Formation energy, mean nearest-neighbour distance, density and net spin moment per atom of crystals that contain titanium

This table collects formation energy, mean nearest-neighbour distance, density and net spin moment per atom for 7 crystals that contain titanium, each calculated with r2SCAN in the unnamed code.

| crystal | formation energy (eV/atom) | mean nearest-neighbour distance (Å) | density (g/cm³) | net moment per atom (μB) |
|---|---|---|---|---|
| TiVP4O14 (P1) | −2.554 | 1.562 | 2.9 | 0.05 |
| YTiTa2O8 (C2) | −3.278 | 1.952 | 7.6 | 0.08 |
| Ti3VO8 (Immm) | −3.127 | 1.932 | 4.4 | 0.08 |
| HfTi2RuO8 (Pm) | −2.836 | 1.964 | 6.3 | 0.17 |
| HfTiV2O8 (Cm) | −3.053 | 1.853 | 5.3 | 0.17 |
| La2TiFeO6 (Fm-3m) | −3.140 | 2.110 | 6.5 | 0.40 |
| TiNbCr2O8 (Cmmm) | −2.708 | 1.947 | 5.0 | 0.42 |

Crystals with a higher density mostly have a lower formation energy. HfTi2RuO8 and Ti3VO8 go against this: HfTi2RuO8 has the higher density of the two (6.3 g/cm³ against 4.4 g/cm³), yet its formation energy is higher, −2.836 eV/atom against −3.127 eV/atom. TiVP4O14 and YTiTa2O8 mark the two ends of the range in formation energy, with −2.554 eV/atom and −3.278 eV/atom.